# Computed work function, surface energy and mean nearest-neighbour distance of films with (100) faces that contain silicon

The work function, surface energy and mean nearest-neighbour distance in the following table are calculated values. They were obtained with PBEsol in Quantum ESPRESSO 7.5 for 11 films with (100) faces that contain silicon.

| crystal | crystal structure | film | work function (eV) | surface energy (J/m²) | mean nearest-neighbour distance (Å) |
|---|---|---|---|---|---|
| NiRuSi2(100) | P2_1 | 4.6 Å | 4.55 | 2.71 | 2.3096 |
| HfSi(100) | Pnma | 10.2 Å | 2.90 | 2.70 | 2.5397 |
| ZrSi(100) | Pnma | 6.9 Å | 2.78 | 2.56 | 2.5461 |
| TiVSi2(100) | Immm | 3.4 Å | 3.75 | 2.11 | 2.4939 |
| Hf2Si3Ge(100) | C2 | 8.8 Å | 4.11 | 1.88 | 2.6026 |
| PdSi(100) | Pnma | 8.3 Å | 4.94 | 1.81 | 2.4031 |
| TiSi(100) | Cmmm | 3.6 Å | 3.80 | 1.80 | 2.6536 |
| CoNiSi4(100) | Pmmn | 3.8 Å | 4.71 | 1.74 | 2.2796 |
| ZrNiSi2(100) | Pmn2_1 | 3.8 Å | 4.42 | 1.71 | 2.4008 |
| Pd2SiGe(100) | Pmn2_1 | 6.9 Å | 4.64 | 1.46 | 2.4063 |
| NiRuSi4(100) | C2/m | 6.2 Å | 5.08 | 1.42 | 2.3290 |

As a tendency, a crystal with a larger mean nearest-neighbour distance has a smaller work function. One exception is PdSi(100), whose mean nearest-neighbour distance of 2.4031 Å is larger than the 2.3096 Å of NiRuSi2(100), whilst its work function, 4.94 eV, is larger than 4.55 eV.